Calculated with PBE in CP2K, the band gap, density and mean nearest-neighbour distance of 9 crystals of space group Pmn2_1 that contain phosphorus are collected in the table below. Of the quantities shown, the mean atomic mass is the one set by the formula alone.

```
crystal   band gap (eV)  density (g/cm³)  mean atomic mass (u)  mean nearest-neighbour distance (Å)
Zr2AlP            0.000            5.513                    60                               2.6052
TaNbAsP           0.000            9.376                    95                               2.5608
Ca6AsPN2          1.092            2.897                    37                               2.5294
AlTlAsP           0.000            5.421                    84                               2.5044
AlInAsP           0.652            4.129                    62                               2.4827
AlInP2            1.428            3.594                    51                               2.4257
Al2AsP            1.503            2.989                    40                               2.4086
GaAlP2            1.681            3.146                    40                               2.3803
IrPS              1.259            8.930                    85                               2.2597
```

In most pairs, the crystal with the larger band gap has the smaller mean nearest-neighbour distance. Al2AsP and IrPS run against this tendency: Al2AsP has the larger band gap (1.503 eV against 1.259 eV), yet its mean nearest-neighbour distance is larger, 2.4086 Å against 2.2597 Å.